For 17 crystals that contain silicon, the band gaps were obtained from HSE06 calculations carried out with VASP, and the results are collected in the following table. The atomic positions and cell shapes had been optimized beforehand with PBE. The mean atomic mass is not a result of the calculations but follows directly from the chemical formula.

| crystal | structure | band gap (eV) | mean atomic mass (u) |
|---|---|---|---|
| CdSiN2 | P-6m2 | 0.00 | 42.13 |
| RhSi | P2_13 | 0.00 | 65.50 |
| Si3Ge9Sn4 | Cm | 0.20 | 75.80 |
| ZrSi3Ge4 | P3m1 | 0.47 | 58.25 |
| Si2Sn | P3m1 | 0.59 | 58.29 |
| Si3Ge4Sn | P-43m | 0.74 | 61.69 |
| HfNiSi | half-Heusler | 0.85 | 88.42 |
| SiGe3 | R3m | 0.87 | 61.49 |
| Hf2TiSi3C6 | P31m | 1.76 | 46.76 |
| Si3C5 | P-43m | 2.30 | 18.04 |
| SnSiO4 | P-3m1 | 3.35 | 35.13 |
| ZrSi3Ge2N8 | Pm | 3.66 | 30.91 |
| HfSiGeSnO8 | Cm | 3.93 | 43.83 |
| ZrSiN2O | Cm | 4.13 | 32.66 |
| Si2SnO6 | C2 | 5.05 | 30.10 |
| Si3N4 | I-43d | 5.48 | 20.04 |
| Sc2Si2O7 | C2/m | 6.34 | 23.46 |

Those 5 crystals in the table that contain oxygen average 4.56 eV in band gap, while the others average 1.41 eV. As a rule, those crystals whose mean atomic mass is higher have a band gap that is smaller. Not every pair follows the trend. HfNiSi, whose mean atomic mass is higher than that of CdSiN2 (88.42 u versus 42.13 u), has a band gap of 0.85 eV, which is larger than the 0.00 eV found for CdSiN2. A further counterexample is provided by ZrSiN2O and Si3C5. Although the mean atomic mass of ZrSiN2O is higher (32.66 u against 18.04 u), its band gap is larger, at 4.13 eV as opposed to 2.30 eV for Si3C5.